Density of states near the Fermi level, band gap and mean nearest-neighbour distance of sheets that contain sulfur

The density of states near the Fermi level, band gap and mean nearest-neighbour distance shown for these 15 sheets that contain sulfur come from LDA calculations run in GPAW 26.7.0.

```json
[
  {"crystal": "HfSnSeS3", "form": "single layer", "DOS within 0.2 eV of the Fermi level (states/eV per atom)": 0.13, "band gap (eV)": 0.000, "mean nearest-neighbour distance (Å)": 2.5363},
  {"crystal": "Ta2PdS6", "form": "single layer", "DOS within 0.2 eV of the Fermi level (states/eV per atom)": 0.15, "band gap (eV)": 0.000, "mean nearest-neighbour distance (Å)": 2.3751},
  {"crystal": "TaNbPdS6", "form": "single layer", "DOS within 0.2 eV of the Fermi level (states/eV per atom)": 0.16, "band gap (eV)": 0.000, "mean nearest-neighbour distance (Å)": 2.3740},
  {"crystal": "HfTeS", "form": "parallel, Te over S", "DOS within 0.2 eV of the Fermi level (states/eV per atom)": 0.26, "band gap (eV)": 0.000, "mean nearest-neighbour distance (Å)": 2.6147},
  {"crystal": "Ge2Se3S", "form": "single layer", "DOS within 0.2 eV of the Fermi level (states/eV per atom)": 0.28, "band gap (eV)": 0.000, "mean nearest-neighbour distance (Å)": 2.4661},
  {"crystal": "Ge3Se5S", "form": "single layer", "DOS within 0.2 eV of the Fermi level (states/eV per atom)": 0.29, "band gap (eV)": 0.000, "mean nearest-neighbour distance (Å)": 2.4814},
  {"crystal": "Ge2TeSeS2", "form": "single layer", "DOS within 0.2 eV of the Fermi level (states/eV per atom)": 0.32, "band gap (eV)": 0.000, "mean nearest-neighbour distance (Å)": 2.4504},
  {"crystal": "MoSnSe2S2", "form": "single layer", "DOS within 0.2 eV of the Fermi level (states/eV per atom)": 0.36, "band gap (eV)": 0.000, "mean nearest-neighbour distance (Å)": 2.4458},
  {"crystal": "NbWMoS6", "form": "single layer", "DOS within 0.2 eV of the Fermi level (states/eV per atom)": 0.36, "band gap (eV)": 0.000, "mean nearest-neighbour distance (Å)": 2.3841},
  {"crystal": "TaS2", "form": "parallel, S over a deeper S", "DOS within 0.2 eV of the Fermi level (states/eV per atom)": 0.49, "band gap (eV)": 0.000, "mean nearest-neighbour distance (Å)": 2.4421},
  {"crystal": "GaAuSeS", "form": "single layer", "DOS within 0.2 eV of the Fermi level (states/eV per atom)": 0.57, "band gap (eV)": 0.000, "mean nearest-neighbour distance (Å)": 2.4146},
  {"crystal": "GaAgSeS", "form": "single layer", "DOS within 0.2 eV of the Fermi level (states/eV per atom)": 0.64, "band gap (eV)": 0.000, "mean nearest-neighbour distance (Å)": 2.4103},
  {"crystal": "TaTeS", "form": "5 layers", "DOS within 0.2 eV of the Fermi level (states/eV per atom)": 0.73, "band gap (eV)": 0.000, "mean nearest-neighbour distance (Å)": 2.5470},
  {"crystal": "Nb2SeS3", "form": "single layer", "DOS within 0.2 eV of the Fermi level (states/eV per atom)": 0.80, "band gap (eV)": 0.000, "mean nearest-neighbour distance (Å)": 2.4588},
  {"crystal": "NbS2", "form": "parallel, S over S", "DOS within 0.2 eV of the Fermi level (states/eV per atom)": 0.81, "band gap (eV)": 0.000, "mean nearest-neighbour distance (Å)": 2.4410}
]
```

The largest mean nearest-neighbour distance is found for HfTeS and the smallest for TaNbPdS6, with 2.6147 Å and 2.3740 Å. The density of states near the Fermi level does not follow the mean nearest-neighbour distance in any clear way here.